# Table of work function and mean nearest-neighbour distance for films with (101) faces

Please find below the work function and mean nearest-neighbour distance of 16 films with (101) faces, which I calculated with PBEsol in the unnamed plane-wave code.

| crystal | crystal structure | film | work function (eV) | mean nearest-neighbour distance (Å) |
|---|---|---|---|---|
| TiAu4(101) | I4/m | 16.9 Å | 5.15 | 2.754 |
| VO2(101) | rutile | 4.8 Å | 5.07 | 1.768 |
| CoNiMo2(101) | – | 8 Å, Ni at the surface | 4.96 | 2.530 |
| Co5Si3Ge2(101) | P4/mmm | 10.8 Å | 4.86 | 2.312 |
| NbRh(101) | – | 11 Å, Nb at the surface | 4.35 | 2.648 |
| TiSb2(101) | I4/mcm | 10.8 Å | 4.26 | 2.791 |
| Zr2Nb3Rh5(101) | – | 11 Å, Zr at the surface | 4.09 | 2.686 |
| InBi(101) | P4/nmm | 6.9 Å | 4.03 | 3.084 |
| BaMn2P2(101) | – | 11 Å, P at the surface | 3.96 | 2.421 |
| Ta3WMo2(101) | P4/mmm | 12.1 Å | 3.94 | 2.698 |
| Ta3V13Pt2(101) | – | 11 Å, Ta at the surface | 3.88 | 2.521 |
| Zr2Ta10Si3(101) | – | 10 Å, Zr at the surface | 3.73 | 2.591 |
| Zr2Ga(101) | I4/mcm | 6.3 Å | 3.69 | 2.750 |
| Zr2Ni(101) | I4/mcm | 8.0 Å | 3.59 | 2.587 |
| RbIn2Au4(101) | I4/mcm | 6.0 Å | 3.47 | 2.817 |
| Ti2Pd(101) | I4/mmm | 11.8 Å | 3.36 | 2.656 |

In the table, TiAu4(101) has the largest work function and Ti2Pd(101) the smallest work function, with values of 5.15 eV and 3.36 eV respectively. I see no clear relation between the mean nearest-neighbour distance and the work function in this table. The mean nearest-neighbour distance is 2.648 Å for NbRh(101) and 2.656 Å for Ti2Pd(101), practically the same. The work function, by contrast, is 4.35 eV and 3.36 eV respectively.